## Density of states near the Fermi level and work function in films that contain hafnium

With PBE in GPAW 26.7.0 with local orbitals, we calculate the density of states near the Fermi level and work function of 10 films that contain hafnium and list them below.

```
crystal          crystal structure                     film  DOS within 0.2 eV of the Fermi level (states/eV per atom)  work function (eV)
ZrHfN2(110)                 P4/mmm                    9.1 Å                                                      0.396                 2.2
HfN(001)                 rock salt                   11.3 Å                                                      0.310                 2.3
Hf2TiCN2(001)               I4/mmm                   13.7 Å                                                      0.289                 2.5
Hf2Nb3C5(001)                    –  11 Å, Hf at the surface                                                      0.320                 3.3
Hf4AlSi3(10-10)                  –  13 Å, Al at the surface                                                      0.475                 4.1
Hf4Si3C(10-10)                   –   13 Å, C at the surface                                                      0.324                 4.1
Hf4PtSi3(10-10)                  –  13 Å, Pt at the surface                                                      0.521                 4.2
HfPtSi2(100)                Pmn2_1                    6.2 Å                                                      0.436                 4.4
HfVSi4(010)                   Amm2                    3.6 Å                                                      1.239                 4.5
HfTaSi(010)                   Amm2                    7.1 Å                                                      0.845                 4.5
```

Of all entries, HfVSi4(010) shows the highest density of states near the Fermi level (1.239 states/eV per atom), while Hf2TiCN2(001) shows the lowest density of states near the Fermi level (0.289 states/eV per atom). Crystals with a higher density of states near the Fermi level mostly have a larger work function as well.

The tendency fails for ZrHfN2(110) against Hf2TiCN2(001): the density of states near the Fermi level of ZrHfN2(110) is higher (0.396 states/eV per atom versus 0.289 states/eV per atom), and still its work function is smaller (2.2 eV versus 2.5 eV). If we take the 6 crystals that contain silicon, their density of states near the Fermi level averages 0.640 states/eV per atom. The rest average 0.329 states/eV per atom.